The defect formation energy, maximum gap near the Fermi level and maximum shift of a host atom of point defects in crystals that contain indium from calculation

Below are the defect formation energy, maximum gap near the Fermi level and maximum shift of a host atom of 17 point defects in crystals that contain indium. They were calculated, not measured. The method was PBEsol, and the program was VASP 6.6.1.

| crystal | crystal structure | defect | defect formation energy (eV) | max. gap near the Fermi level (eV) | max. shift of a host atom (Å) |
|---|---|---|---|---|---|
| Al2GaInO6 | Cm | Al vacancy (6-fold site), cell of 29 atoms | 12.355 | 2.5 | 0.47 |
| Sc2AlIn2N5 | Imm2 | Sc vacancy (site 2 of 2), cell of 29 atoms | 9.020 | 1.5 | 0.16 |
| Ga5InN6 | P3m1 | Ga vacancy (site 2 of 5), cell of 35 atoms | 7.642 | 1.1 | 0.33 |
| ScGaInN3 | Imm2 | Ga vacancy, −2.4% biaxial strain in the (001) plane, cell of 29 atoms | 7.469 | 1.0 | 0.39 |
| MgGaInO4 | R3m | O vacancy (next to 3 In and 1 Mg), cell of 27 atoms | 4.576 | 1.1 | 0.07 |
| Li2AlInS4 | I-4 | Li vacancy (site 2 of 2), cell of 31 atoms | 3.942 | 2.7 | 0.06 |
| InAlN2 | R-3m | In vacancy, cell of 27 atoms | 3.354 | 2.0 | 0.12 |
| In2SiGeO7 | Cm | In interstitial, cell of 34 atoms | 3.341 | 1.2 | 1.07 |
| GaIn2As3 | I-4m2 | As-on-Ga antisite, cell of 30 atoms | 1.715 | 0.4 | 0.12 |
| GaInN2 | P3m1 | N vacancy (site 4 of 8), cell of 47 atoms | 1.582 | 0.5 | 0.17 |
| Al5InP6 | C222 | Cu interstitial, cell of 25 atoms | 1.515 | 1.3 | 0.08 |
| Zn2InCuSe4 | I-42m | Cu vacancy, cell of 31 atoms | 0.716 | 0.6 | 0.12 |
| Y2Sc3InN6 | Cm | Y-on-Sc antisite (site 3 of 3), cell of 24 atoms | 0.346 | 0.6 | 0.07 |
| AlInCu2O4 | R-3m | Li interstitial, cell of 33 atoms | -0.013 | 0.4 | 0.29 |
| InGaZnO4 | R3m | Li interstitial, cell of 29 atoms | -0.095 | 1.1 | 0.11 |
| AlInSbP | Pmm2 | Al-on-In antisite, cell of 32 atoms | -0.361 | 0.3 | 0.13 |
| AlIn3PN3 | Pm | P-on-In antisite (site 2 of 3), cell of 32 atoms | -0.889 | 0.3 | 0.92 |

The defect formation energy and the maximum gap near the Fermi level tend to rise together. This holds for most, though not necessarily all, entries. The As-on-Ga antisite in GaIn2As3 and the Li interstitial in InGaZnO4 go against this tendency. The As-on-Ga antisite in GaIn2As3 has the higher defect formation energy, 1.715 eV against -0.095 eV. Yet its maximum gap near the Fermi level is smaller, 0.4 eV against 1.1 eV.

The defects are neutral. Their energies refer to atoms exchanged with the pure elements.